This table contains 12 niobium vacancies in crystals that contain carbon. Their defect formation energy, outward shift of the neighbours and maximum shift of a host atom were not taken from experiment but calculated with PBEsol in VASP.

| crystal | crystal structure | defect | defect formation energy (eV) | mean outward shift of neighbours (Å) | max. shift of a host atom (Å) |
|---|---|---|---|---|---|
| NbC | I4/mmm | Nb vacancy, −0.8% biaxial strain in the (001) plane, cell of 31 atoms | 5.085 | 0.00 | 0.06 |
| TiNbC2 | R-3m | Nb vacancy, cell of 27 atoms | 6.688 | 0.05 | 0.06 |
| TaNbC2 | P2/m | Nb vacancy (site 2 of 2), cell of 23 atoms | 4.864 | 0.03 | 0.07 |
| Nb2PC | P6_3/mmc | Nb vacancy, cell of 31 atoms | 3.952 | -0.03 | 0.07 |
| Ti3NbC2 | Imm2 | Nb vacancy, cell of 23 atoms | 4.573 | 0.02 | 0.09 |
| HfNbC2 | R-3m | Nb vacancy, cell of 27 atoms | 6.860 | 0.09 | 0.10 |
| Ta3Nb2C5 | C2/m | Nb vacancy, cell of 29 atoms | 4.366 | 0.03 | 0.10 |
| TaNbVC3 | P3m1 | Nb vacancy, cell of 23 atoms | 4.887 | 0.01 | 0.12 |
| ZrNbCN | P3m1 | Nb vacancy, cell of 35 atoms | 6.051 | 0.09 | 0.13 |
| NbSiC2 | P3m1 | Nb vacancy (site 2 of 2), cell of 31 atoms | 4.163 | 0.04 | 0.14 |
| TaNb2CN2 | P-6m2 | Nb vacancy, +1.5% biaxial strain in the (0001) plane, cell of 23 atoms | 4.332 | 0.13 | 0.15 |
| NbVC2 | P-6m2 | Nb vacancy, cell of 35 atoms | 4.114 | 0.13 | 0.26 |

The maximum shift of a host atom and the outward shift of the neighbours largely increase together: the larger the outward shift of the neighbours, the larger the maximum shift of a host atom in most cases. Against this tendency, the maximum shift of a host atom of the Nb vacancy in TiNbC2 (0.06 Å) is smaller than that of the Nb vacancy in TaNbVC3 (0.12 Å), even though the outward shift of the neighbours of the Nb vacancy in TiNbC2 (0.05 Å) is larger than that of the Nb vacancy in TaNbVC3 (0.01 Å). A further exception is found for the Nb vacancy in HfNbC2 and the Nb vacancy in NbSiC2: the outward shift of the neighbours of the Nb vacancy in HfNbC2 is larger (0.09 Å against 0.04 Å), yet its maximum shift of a host atom is smaller (0.10 Å against 0.14 Å).